This table covers 17 crystals that contain fluorine. Their effective electron mass and volume per atom were calculated in GPAW at the r2SCAN level.

```
crystal           structure  electron mass (mₑ)  volume per atom (Å³)
SrCdF4               P4/mmm                0.50                14.548
LiCdF3     cubic perovskite                0.53                16.412
HgF2               fluorite                0.32                14.340
CsNaBeF4               P6_3                0.58                18.082
NaPF4                  Cmcm                1.39                15.126
NaMgF3                 Cmcm                0.54                10.982
BeF2                 P6_222                0.67                12.444
YF3               ReO3 type                0.66                20.546
NaBF4                  Cmcm                0.63                11.636
KHF2                 I4/mcm                0.57                13.255
SrClF                P4/nmm                0.56                19.850
Rb2NaInF6             Fm-3m                0.57                16.272
KNaBeF4                P6_3                0.66                15.210
BaNaF3     cubic perovskite                0.64                15.009
MgBrF              P6_3/mmc                0.39                23.215
Cs2PtF6               Fm-3m                2.63                20.382
InF3                   R-3c                0.50                14.491
```

The largest effective electron mass in the table belongs to Cs2PtF6 (2.63 mₑ), the smallest to HgF2 (0.32 mₑ). Comparing volume per atom with effective electron mass across the table reveals no clear pattern.